**Comparing minimum direct gap and electron affinity across films with (100) faces**

Here, 10 films with (100) faces are listed with their minimum direct gap and electron affinity. Each value was computed with LDA in GPAW 26.7.0. Before these calculations, all structures were relaxed with PBEsol.

| crystal | crystal structure | film | minimum direct gap (eV) | electron affinity (eV) |
|---|---|---|---|---|
| MgF2(100) | rutile | 11.6 Å | 6.453 | 3.51 |
| KNa2H3S3(100) | – | 11 Å, K at the surface | 2.714 | 1.33 |
| LiCuBr2(100) | Pmn2_1 | 4.0 Å | 2.323 | 2.60 |
| Ga3AsP2(100) | Cmc2_1 | 17.5 Å | 1.363 | 4.14 |
| Si3GeSn2(100) | Imm2 | 4.1 Å, H-capped | 1.315 | 3.67 |
| SiGeO4(100) | Pmn2_1 | 8.3 Å | 1.082 | 6.09 |
| LiBiTeSe(100) | Pmn2_1 | 6.7 Å | 0.728 | 4.49 |
| Ga5Sb3As2(100) | – | 8 Å, As at the surface | 0.705 | 4.20 |
| Al2GaP2N(100) | Imm2 | 7.2 Å | 0.606 | 4.81 |
| GeTe(100) | – | 12 Å, Ge at the surface | 0.553 | 3.99 |

The table spans values of the minimum direct gap from 0.553 eV to 6.453 eV. The top value is found for MgF2(100). The bottom value is found for GeTe(100). In most cases, a larger minimum direct gap goes with a smaller electron affinity. Comparing SiGeO4(100) and GeTe(100) shows an exception. The minimum direct gap is larger for SiGeO4(100) (1.082 eV) than for GeTe(100) (0.553 eV). The electron affinity, however, is larger for SiGeO4(100) (6.09 eV) than for GeTe(100) (3.99 eV).